The volume per atom and elastic constant C11 of 9 crystals of space group P3m1 that contain carbon were calculated with PET-OMat-S. The program was UPET 0.3.1. The results are in the table. The mean atomic mass was worked out from the formula. It is not a result of the calculations. A calculation like this does not show that a crystal can be made. Some of these crystals exist only on paper.

| crystal | mean atomic mass (u) | volume per atom (Å³) | C11 (GPa) |
|---|---|---|---|
| TiGeSnC | 62.80 | 19.03 | 101.19 |
| Si5Ge2SnC4 | 37.70 | 14.56 | 189.58 |
| Si5Ge3C4 | 33.86 | 14.30 | 204.42 |
| ZrHf2B2C | 80.31 | 13.74 | 306.33 |
| Ti3Cr3Al2C4 | 33.47 | 11.55 | 315.47 |
| VSiC2 | 25.76 | 11.07 | 344.44 |
| HfSi3C4 | 38.85 | 11.88 | 365.06 |
| HfSi5C6 | 32.58 | 11.40 | 365.87 |
| HfNb3Mo2C3 | 76.13 | 13.98 | 380.66 |

The elastic constant C11 and the volume per atom mostly move in opposite ways. A crystal with a higher elastic constant C11 usually has a smaller volume per atom. Not every pair follows the trend. Take HfNb3Mo2C3 and Ti3Cr3Al2C4, with an elastic constant C11 of 380.66 GPa and 315.47 GPa. The volume per atom values are 13.98 Å³ and 11.55 Å³. So the volume per atom of HfNb3Mo2C3 is larger, against the trend.